Project table of films with (100) faces with work function and density of states near the Fermi level

For this entry we calculated the work function and density of states near the Fermi level of 10 films with (100) faces, using LDA as implemented in PySCF. Keep in mind that the geometries were taken from a PBE relaxation done beforehand.

| crystal | crystal structure | film | work function (eV) | DOS within 0.2 eV of the Fermi level (states/eV per atom) |
|---|---|---|---|---|
| AlSb(100) | I-4m2 | 5.5 Å | 4.433 | 0.3 |
| NbW2Si6(100) | C2/m | 11.9 Å | 5.040 | 0.3 |
| Al3Ag(100) | – | 10 Å, Al at the surface | 4.284 | 0.3 |
| PdPtSi2(100) | Pmn2_1 | 7.1 Å | 4.994 | 0.4 |
| Al5Bi2Sb3(100) | – | 14 Å, Bi at the surface | 4.357 | 0.4 |
| WSi2(100) | I4/mmm | 8.1 Å | 5.325 | 0.6 |
| Sn(100) | I4_1/amd | 8.9 Å | 4.492 | 0.6 |
| LaGeSn(100) | I-4m2 | 6.5 Å | 3.367 | 0.6 |
| SnSb(100) | P4/mmm | 12.4 Å | 4.471 | 0.7 |
| W2Mo3(100) | C2/m | 12.9 Å | 4.561 | 0.7 |

We see no clear connection between the work function and the density of states near the Fermi level in these crystals. No crystal in the table has a work function above that of WSi2(100) (5.325 eV) or below that of LaGeSn(100) (3.367 eV). The 3 crystals that contain silicon have a mean work function of 5.120 eV. The others average 4.281 eV.